### Results for crystals that contain silver: density, volume per atom and minimum optical phonon frequency

For 8 crystals that contain silver, we calculated the density, volume per atom and minimum optical phonon frequency with PET-MAD-S 1.6, using UPET. The results are collected in the following table. Unlike the other columns, the mean atomic mass is simply worked out from the formula.

| crystal | density (g/cm³) | mean atomic mass (u) | volume per atom (Å³) | min. optical phonon at Γ (cm⁻¹) |
|---|---|---|---|---|
| GaTlAg2O4 (P-3m1) | 8.2 | 69 | 13.9 | 20.7 |
| Ag4AsF (R-3m) | 8.4 | 88 | 17.3 | −29.9 |
| Mg2CdAg (Heusler) | 5.9 | 67 | 19.1 | 79.3 |
| Sc2AlAg (F-43m) | 4.9 | 56 | 19.2 | 127.5 |
| ZnGaAgAs2 (P2/m) | 6.6 | 79 | 19.7 | −85.0 |
| Ag2BrF (P4/mmm) | 6.6 | 79 | 19.8 | −61.5 |
| Cu2AgPSe4 (I-42m) | 5.5 | 73 | 21.8 | 27.7 |
| Ga2Ag2Te3Se (Fmm2) | 6.7 | 102 | 25.4 | −55.9 |

In most cases, the crystal with the higher minimum optical phonon frequency has the lower mean atomic mass. An exception: Ga2Ag2Te3Se has a minimum optical phonon frequency of −55.9 cm⁻¹ and ZnGaAgAs2 one of −85.0 cm⁻¹, so the minimum optical phonon frequency of Ga2Ag2Te3Se is higher. Even so, the mean atomic mass of Ga2Ag2Te3Se (102 u) is higher than that of ZnGaAgAs2 (79 u). Averaged over the 3 crystals that contain gallium, the minimum optical phonon frequency is −40.1 cm⁻¹. For the remaining crystals the mean is 28.6 cm⁻¹. Sc2AlAg has the highest minimum optical phonon frequency of all entries (127.5 cm⁻¹), while ZnGaAgAs2 has the lowest (−85.0 cm⁻¹). A negative number in the phonon table stands for an imaginary frequency. It tells us that the structure is not stable in this form. Whether all of these crystals can be made is not something these calculations answer. A few of them are known only on paper.